For 12 sheets that contain zirconium, the band gap and layer spacing were calculated with rev-vdW-DF2, using VASP 6.6.1, and are collected in the table.

\begin{tabular}{lrrr}
\hline
crystal & form & band gap (eV) & layer spacing (Å) \\
\hline
ZrNbTe2S2 & 2 layers & 0.0 & 6.4697 \\
ZrHfTe2S2 & 3 layers & 0.0 & 6.4640 \\
ZrMoTe2Se2 & 2 layers & 0.0 & 7.1444 \\
ZrSiTe & 2 layers & 0.0 & 9.6766 \\
ZrTiTe4 & 2 layers & 0.0 & 6.6438 \\
Zr2HfTiSe8 & 2 layers & 0.0 & 6.1201 \\
ZrSn2Se3S3 & 2 layers & 0.2 & 6.0866 \\
ZrSnS4 & 2 layers & 0.2 & 5.8776 \\
ZrHf4Se10 & 2 layers & 0.4 & 6.1655 \\
ZrSeS & 3 layers & 0.5 & 5.9989 \\
ZrS2 & 3 layers & 1.0 & 5.8221 \\
ZrHf4S10 & 2 layers & 1.1 & 5.8370 \\
\hline
\end{tabular}

Crystals with a larger band gap mostly have a smaller layer spacing. Not all crystals follow this pattern. For ZrHf4Se10, the band gap is 0.4 eV and thus larger than the 0.2 eV of ZrSn2Se3S3, while the layer spacing of ZrHf4Se10 (6.1655 Å) is larger than that of ZrSn2Se3S3 (6.0866 Å). The layer spacing is largest for ZrSiTe and smallest for ZrS2, with values of 9.6766 Å and 5.8221 Å respectively. Among the listed crystals, 5 contain tellurium. Their mean layer spacing is 7.2797 Å, compared with 5.9868 Å for the rest.